This table holds bulk modulus and elastic constant C13 for 16 crystals of the WC type. The values come from PBEsol calculations in VASP. Unlike the other columns, the mean atomic mass follows directly from the formula.

| crystal | mean atomic mass (u) | bulk modulus (GPa) | C13 (GPa) |
|---|---|---|---|
| VN | 32.5 | 362.64 | 145.65 |
| TiS | 40.0 | 156.52 | 101.08 |
| MoN | 55.0 | 378.88 | 240.75 |
| NbP | 61.9 | 199.46 | 157.22 |
| AlAg | 67.4 | 106.17 | 77.33 |
| FePd | 81.1 | 194.36 | 123.79 |
| NiPd | 82.6 | 205.83 | 152.09 |
| CuRh | 83.2 | 219.93 | 137.31 |
| CuAg | 85.7 | 135.04 | 93.40 |
| HfS | 105.3 | 168.36 | 123.41 |
| MoSb | 108.9 | 156.29 | 144.25 |
| ZrTe | 109.4 | 105.40 | 89.20 |
| SrLa | 113.3 | 20.87 | 8.54 |
| TaAs | 127.9 | 188.26 | 155.63 |
| HfSe | 128.7 | 142.31 | 111.52 |
| PbTe | 167.4 | 38.57 | 33.85 |

The elastic constant C13 is highest for MoN (240.75 GPa) and lowest for SrLa (8.54 GPa). As a rule, a higher bulk modulus goes with a higher elastic constant C13 in this table. CuRh runs against this: its bulk modulus is higher than that of TaAs (219.93 GPa against 188.26 GPa), but its elastic constant C13 is lower (137.31 GPa against 155.63 GPa). VN and NbP also deviate. The bulk modulus of VN is higher (362.64 GPa against 199.46 GPa), but its elastic constant C13, 145.65 GPa, is lower than the 157.22 GPa of NbP.